All values in the table are calculated results: the density of states near the Fermi level and formation energy of 12 crystals that contain gold, obtained with PBE in GPAW 26.7.0.

| crystal | DOS within 0.2 eV of the Fermi level (states/eV per atom) | formation energy (eV/atom) |
|---|---|---|
| Ni4CuAuSn2 (R-3m) | 0.54 | -0.1122 |
| CuAuSnBi (P2/m) | 0.41 | -0.0507 |
| Ga3Au3Sn2 (Pmm2) | 0.47 | -0.0423 |
| Au2Pd (Cmcm) | 0.32 | -0.0788 |
| Mg2InAu (Pmm2) | 0.33 | -0.2540 |
| CrAu4 (I4/m) | 0.50 | 0.0274 |
| Lu6AuHg (Pm-3) | 1.18 | -0.1567 |
| In2Au3Bi (C2/m) | 0.41 | -0.0610 |
| InAu3 (Pmmn) | 0.33 | -0.1350 |
| AlGaAu (half-Heusler) | 0.30 | -0.3347 |
| Mg3Au (P6_3/mmc) | 0.31 | -0.3740 |
| LiAuB2C2 (P-3m1) | 0.25 | 0.0030 |

We looked for a link between the formation energy and the density of states near the Fermi level, but in this table there is no clear one. CrAu4 comes out with the highest formation energy in the table, 0.0274 eV/atom, while Mg3Au has the lowest, -0.3740 eV/atom.